**Computed band gaps for crystals that contain oxygen**

This table gives calculated band gaps for 13 crystals that contain oxygen. The calculations used HSE06@PBE and were run in GPAW. The geometries come from an earlier relaxation with PBE. As a quantity determined by the formula, the mean atomic mass is not among the calculated results.

```json
[
  {"crystal": "Ba2CaHf3O9 (Amm2)", "mean atomic mass (u)": 66.3, "band gap (eV)": 5.44},
  {"crystal": "SrCaHf2O6 (Amm2)", "mean atomic mass (u)": 58.1, "band gap (eV)": 5.52},
  {"crystal": "ZrHf2SnO8 (Cm)", "mean atomic mass (u)": 57.9, "band gap (eV)": 5.29},
  {"crystal": "AuAsO4 (C2/c)", "mean atomic mass (u)": 56.0, "band gap (eV)": 3.59},
  {"crystal": "Lu2AlGaO6 (C2/m)", "mean atomic mass (u)": 54.3, "band gap (eV)": 5.14},
  {"crystal": "MgZnCd2O4 (Amm2)", "mean atomic mass (u)": 47.3, "band gap (eV)": 2.05},
  {"crystal": "CsAlSiO4 (P6_3)", "mean atomic mass (u)": 36.0, "band gap (eV)": 6.37},
  {"crystal": "CaZrO3 (I4/mcm)", "mean atomic mass (u)": 35.9, "band gap (eV)": 5.66},
  {"crystal": "SnSiO4 (P2_1/c)", "mean atomic mass (u)": 35.1, "band gap (eV)": 3.72},
  {"crystal": "GeO2 (P6_3/mmc)", "mean atomic mass (u)": 34.9, "band gap (eV)": 4.11},
  {"crystal": "Si2GeSnO8 (P1)", "mean atomic mass (u)": 31.3, "band gap (eV)": 4.88},
  {"crystal": "Li2PdO2 (Immm)", "mean atomic mass (u)": 30.5, "band gap (eV)": 2.98},
  {"crystal": "SiGeO4 (P321)", "mean atomic mass (u)": 27.5, "band gap (eV)": 5.56}
]
```

Knowing the band gap of a crystal in this table gives little indication of its mean atomic mass. A mean band gap of 5.54 eV is found for the 3 crystals that contain calcium, against 4.37 eV for all others in the table.